This table holds the elastic constant C33, elastic constant C12 and transverse speed of sound of 6 crystals that contain nitrogen, calculated with PET-OMAD-S in UPET 0.3.1.

| crystal | structure | C33 (GPa) | C12 (GPa) | transverse speed of sound (km/s) |
|---|---|---|---|---|
| ZrTaN2 | P-6 | 555.8 | 175.50 | 3.8 |
| Ta6CN2 | P312 | 428.6 | 170.97 | 2.9 |
| LuYGaN3 | P3m1 | 304.1 | 151.56 | 2.5 |
| MgAl2GeN4 | I-4 | 258.2 | 137.38 | 5.1 |
| Al5As2PN2 | R3m | 218.4 | 72.12 | 3.1 |
| Al4AsPN2 | P-42m | 172.7 | 84.58 | 4.5 |

As a rule in this table, a higher elastic constant C33 goes together with a higher elastic constant C12. One pair that does not fit is Al5As2PN2 (elastic constant C33 218.4 GPa, elastic constant C12 72.12 GPa) and Al4AsPN2 (elastic constant C33 172.7 GPa, elastic constant C12 84.58 GPa). The elastic constant C33 of Al5As2PN2 is higher, and still its elastic constant C12 is lower. ZrTaN2 has the highest elastic constant C12 in the table, 175.50 GPa, and Al5As2PN2 has the lowest elastic constant C12, 72.12 GPa.